**Density of states near the Fermi level, Fermi velocity and product of resistivity and mean free path for elemental crystals**

Listed are 12 elemental crystals with their density of states near the Fermi level, Fermi velocity and product of resistivity and mean free path, all computed at the PBEsol level in Elk 10.4.9. All calculations use structures relaxed earlier with PBE.

| crystal | structure | DOS within 0.2 eV of the Fermi level (states/eV per atom) | mean Fermi velocity (×10⁵ m/s) | resistivity × mean free path (×10⁻¹⁶ Ω m²) |
|---|---|---|---|---|
| Pd | fcc | 2.244 | 2.78 | 4.3 |
| In | I4/mmm | 0.464 | 14.32 | 7.6 |
| Nb | bcc | 1.543 | 5.54 | 3.9 |
| V | bcc | 1.777 | 3.93 | 3.5 |
| K | bcc | 0.751 | 8.25 | 22.2 |
| Cu | fcc | 0.311 | 10.68 | 6.8 |
| Ta | bcc | 1.356 | 5.89 | 4.3 |
| Re | fcc | 0.863 | 7.24 | 4.6 |
| Au | fcc | 0.296 | 13.10 | 8.7 |
| Al | fcc | 0.389 | 14.99 | 5.0 |
| Pb | fcc | 0.519 | 13.60 | 8.5 |
| Pt | fcc | 1.890 | 4.14 | 3.5 |

A higher density of states near the Fermi level tends to go with a smaller product of resistivity and mean free path. K and Cu run against the tendency. K has the higher density of states near the Fermi level, 0.751 states/eV per atom against 0.311 states/eV per atom, yet the larger product of resistivity and mean free path, 22.2 ×10⁻¹⁶ Ω m² against 6.8 ×10⁻¹⁶ Ω m².